## Calculated distance to the site's neighbours and maximum gap near the Fermi level of point defects in crystals that contain selenium

Listed here are distance to the site's neighbours and maximum gap near the Fermi level for 10 point defects in crystals that contain selenium. They were obtained from calculations with Quantum ESPRESSO at the rev-vdW-DF2 level.

| crystal | crystal structure | defect | mean distance to neighbours (Å) | max. gap near the Fermi level (eV) |
|---|---|---|---|---|
| PbSe | Cmcm | Bi-doped, cell of 24 atoms | 3.2224 | 0.34 |
| MoTeSe | P-3m1 | P-doped, +1.2% biaxial strain in the (0001) plane, cell of 24 atoms | 2.4409 | 0.29 |
| Mo2Te3Se | P3m1 | 8.33% As | 2.5270 | 0.37 |
| Mo2SeS3 | P3m1 | Cl-doped, cell of 24 atoms | 2.5000 | 0.55 |
| Sb2TeSe2 | R-3m | Ge-doped, cell of 35 atoms | 2.9307 | 0.25 |
| Bi2Sb2Te5Se | Cm | S-doped, cell of 30 atoms | 2.7769 | 0.25 |
| WSeO | P-6m2 | 12.5% Nb | 2.1621 | 0.21 |
| WMoTe2Se2 | P-6m2 | Nb-doped, cell of 24 atoms | 2.6031 | 0.41 |
| SiSe2 | Ibam | 25% Al, +1% biaxial strain in the (100) plane | 2.4010 | 1.51 |
| Sb2Te2Se | R3m | Pb-doped, cell of 35 atoms | 3.1376 | 0.29 |

At the upper end of the maximum gap near the Fermi level range is SiSe2 with 25% Al with 1.51 eV. At the lower end is WSeO with 12.5% Nb with 0.21 eV. In these data the distance to the site's neighbours is not a useful indicator of the maximum gap near the Fermi level. With almost equal distances to the site's neighbours, 2.4409 Å for P-doped MoTeSe and 2.4010 Å for SiSe2 with 25% Al, the two crystals differ clearly in maximum gap near the Fermi level, at 0.29 eV and 1.51 eV.